# Calculated density of states near the Fermi level and surface energy of films that contain scandium

We look at 7 films that contain scandium in this table. The columns hold the density of states near the Fermi level and surface energy. Every value was calculated with FLEUR using PBEsol.

```
crystal       crystal structure    film  DOS within 0.2 eV of the Fermi level (states/eV per atom)  surface energy (J/m²)
ScN(110)              rock salt  11.1 Å                                                       0.07                  2.966
ScBi(001)             rock salt  14.9 Å                                                       0.18                  0.578
ScS(001)              rock salt   7.7 Å                                                       0.46                  0.589
ScAl(110)             CsCl type  16.6 Å                                                       0.56                  1.466
ScIn3(111)           Cu3Au type   5.1 Å                                                       0.97                  0.841
Sc2In(10-10)           P6_3/mmc   4.3 Å                                                       1.49                  1.451
Sc3Al(111)           Cu3Au type   5.1 Å                                                       1.65                  1.375
```

Start with the extremes. ScN(110) has the highest surface energy in the table, at 2.966 J/m². ScBi(001) has the lowest, at 0.578 J/m². In this table, knowing the surface energy of a crystal tells you little about its density of states near the Fermi level. The two are not clearly linked. Take ScAl(110) and Sc2In(10-10). By surface energy they are almost twins, at 1.466 J/m² and 1.451 J/m². By density of states near the Fermi level they differ clearly, at 0.56 states/eV per atom and 1.49 states/eV per atom.